# Effective electron mass and formation energy for a set of crystals that contain gallium

For this part of the work we calculated the effective electron mass and formation energy of 9 crystals that contain gallium, using r2SCAN as implemented in VASP, and the results are collected in the table below. Unlike the other columns, the mean atomic mass was not calculated but taken from the formula of each crystal.

```
crystal      structure  mean atomic mass (u)  electron mass (mₑ)  formation energy (eV/atom)
Ga3InHg2Se8         C2                 96.92               0.136                       -0.59
AlGa2In3As6         P1                 80.03               0.044                       -0.44
ZnGa2Se4           I-4                 74.39               0.165                       -0.77
Al2Ga2InAs5         Cm                 68.28               0.081                       -0.50
AlGa3InAs4P         Cm                 68.16               0.075                       -0.48
BaHfGa2O6       P4/mmm                 55.13               0.609                       -2.47
GaAgO2        P6_3/mmc                 52.40               0.347                       -1.45
Al3Ga2In3N8         Pm                 42.31               0.193                       -0.77
ScGa3O6            R-3                 35.01               0.315                       -2.51
```

The table suggests that a larger effective electron mass goes, more often than not, with a lower formation energy. This tendency does not hold everywhere. BaHfGa2O6 has a larger effective electron mass than ScGa3O6 (0.609 mₑ against 0.315 mₑ), yet its formation energy of -2.47 eV/atom is higher than the -2.51 eV/atom of ScGa3O6. The mean formation energy of the 3 crystals that contain oxygen is -2.14 eV/atom. The crystals that remain have a mean formation energy of -0.59 eV/atom. Of all the entries, AlGa2In3As6 shows the highest formation energy, namely -0.44 eV/atom, and ScGa3O6 the lowest, namely -2.51 eV/atom.